Calculated formation energy, lattice parameter a and density of crystals of space group P-6m2 that contain ruthenium

The table below gives calculated formation energy, lattice parameter a and density for 6 crystals of space group P-6m2 that contain ruthenium, obtained with PBEsol as implemented in CP2K 2026.2.

| crystal | formation energy (eV/atom) | a (Å) | density (g/cm³) |
|---|---|---|---|
| Al2Ru3 | -0.012 | 4.203 | 7.7 |
| RuMo2N3 | -0.235 | 2.839 | 9.3 |
| Ru9Re | -0.018 | 2.710 | 13.4 |
| Ru3Ge2 | 0.138 | 4.149 | 9.6 |
| RhRu3 | -0.006 | 2.703 | 12.4 |
| Ru3Si2 | -0.105 | 4.023 | 8.2 |

On the whole, density and lattice parameter a move in opposite directions: where the density is higher, the lattice parameter a tends to be smaller. Ru9Re and RhRu3 go against this tendency. The density of Ru9Re is higher (13.4 g/cm³ compared with 12.4 g/cm³), but its lattice parameter a, at 2.710 Å, is larger than the 2.703 Å of RhRu3.